Calculated c-axis thermal expansion coefficient at 300 K, effective electron mass and static permittivity of crystals of two elements

The table lists the c-axis thermal expansion coefficient at 300 K, effective electron mass and static permittivity of 7 crystals of two elements, calculated with PBEsol in VASP.

| crystal | c-axis thermal expansion coefficient at 300 K (×10⁻⁶/K) | electron mass (mₑ) | static relative permittivity |
|---|---|---|---|
| GeO2 (rutile) | 2.6 | 0.23 | 13.94 |
| Li3N (P6_3/mmc) | 21.2 | 0.33 | 13.07 |
| AlH3 (R-3c) | 3.7 | 0.32 | 12.55 |
| Li3P (P6_3/mmc) | 16.4 | 0.29 | 11.58 |
| CO2 (I-42d) | 1.5 | 1.04 | 6.34 |
| MgF2 (rutile) | 13.3 | 0.52 | 5.28 |
| LiI (wurtzite) | 13.1 | 0.34 | 4.98 |

Of the crystals listed, CO2 has the largest effective electron mass, at 1.04 mₑ, and GeO2 the smallest, at 0.23 mₑ. Crystals with a higher static permittivity tend to have a smaller effective electron mass, though not without exceptions. An exception is seen for Li3N and Li3P: Li3N has the higher static permittivity of the two (13.07 against 11.58), yet its effective electron mass is larger (0.33 mₑ against 0.29 mₑ).